## Computed density of states near the Fermi level, defect formation energy and outward shift of the neighbours for a set of boron vacancies

Below are 10 boron vacancies. For each one, VASP calculations at the r2SCAN level give the density of states near the Fermi level, defect formation energy and outward shift of the neighbours shown.

\begin{tabular}{lrrrrr}
\hline
crystal & crystal structure & defect & DOS within 0.4 eV of the Fermi level (states/eV per atom) & defect formation energy (eV) & mean outward shift of neighbours (Å) \\
\hline
NbB2 & P6/mmm & B vacancy, cell of 23 atoms & 0.28 & -0.8 & -0.002 \\
B13C2 & R-3m & B vacancy (next to 2 C), cell of 29 atoms & 0.13 & 0.7 & 0.132 \\
RuReB4 & P-6m2 & B vacancy (site 1 of 2), cell of 23 atoms & 0.27 & 2.4 & -0.049 \\
ZrB2 & P6/mmm & B vacancy, cell of 23 atoms & 0.25 & 3.9 & 0.072 \\
VB2 & P6/mmm & B vacancy, cell of 23 atoms & 0.36 & 0.9 & -0.044 \\
ReB2 & P6\_3/mmc & B vacancy, cell of 53 atoms & 0.26 & 2.7 & -0.034 \\
ZrNb3B8 & P6/mmm & B vacancy (site 1 of 2), cell of 23 atoms & 0.23 & 0.9 & 0.025 \\
HfTiB4 & P6/mmm & B vacancy, cell of 23 atoms & 0.24 & 3.7 & 0.036 \\
MnB2 & P6/mmm & B vacancy, cell of 23 atoms & 0.26 & 0.9 & -0.012 \\
LaB6 & Pm-3m & B vacancy, cell of 27 atoms & 0.16 & 2.8 & -0.010 \\
\hline
\end{tabular}

The B vacancy in B13C2 has the largest outward shift of the neighbours in the table, 0.132 Å, and the B vacancy in RuReB4 has the smallest, -0.049 Å. You can see a tendency for the density of states near the Fermi level to be lower where the outward shift of the neighbours is larger. Compare the B vacancy in ZrB2 and the B vacancy in LaB6: the outward shift of the neighbours is 0.072 Å for the B vacancy in ZrB2 and -0.010 Å for the B vacancy in LaB6, while the density of states near the Fermi level is 0.25 states/eV per atom and 0.16 states/eV per atom. So the B vacancy in ZrB2 has the larger outward shift of the neighbours but a higher density of states near the Fermi level. The B vacancy in NbB2 likewise departs from the pattern when you set it beside the B vacancy in ReB2. Its outward shift of the neighbours is larger (-0.002 Å versus -0.034 Å), but its density of states near the Fermi level is higher, with 0.28 states/eV per atom against 0.26 states/eV per atom. The defect energies assume neutral defects and atoms exchanged with the pure elements.